### Band gaps of crystals that contain magnesium

Listed below are 13 crystals that contain magnesium together with their band gaps, as obtained from calculations with PBE+U in GPAW. The geometries were not optimized with the present method. They had been relaxed with PBE in advance. No calculation is involved in the mean atomic mass, which is fixed by the chemical formula.

\begin{tabular}{lrr}
\hline
crystal & mean atomic mass (u) & band gap (eV) \\
\hline
CaMgFe4O8 (R3m) & 30 & 1.195 \\
Mg2As2O7 (C2/m) & 28 & 2.999 \\
MgCd2SnO4 (Pmm2) & 54 & 0.901 \\
MgCuO2 (P3m1) & 30 & 0.000 \\
MgCoO2 (P3m1) & 29 & 1.156 \\
Mg2TiMnO6 (P4/mmm) & 25 & 0.000 \\
MgGeO2 (P3m1) & 32 & 1.442 \\
MgCd5O6 (Cm) & 57 & 0.151 \\
MgCuO2 (R-3m) & 30 & 0.000 \\
MgZnO2 (P-6m2) & 30 & 1.227 \\
MgO (wurtzite) & 20 & 3.445 \\
MgCuO2 (P-6m2) & 30 & 0.000 \\
MgFe4NiO8 (R3m) & 31 & 1.663 \\
\hline
\end{tabular}

For the crystals considered here, the band gap and the mean atomic mass vary largely independently of each other. A comparison of group means shows that the 3 crystals that contain copper average 0.000 eV in band gap, and the others 1.418 eV.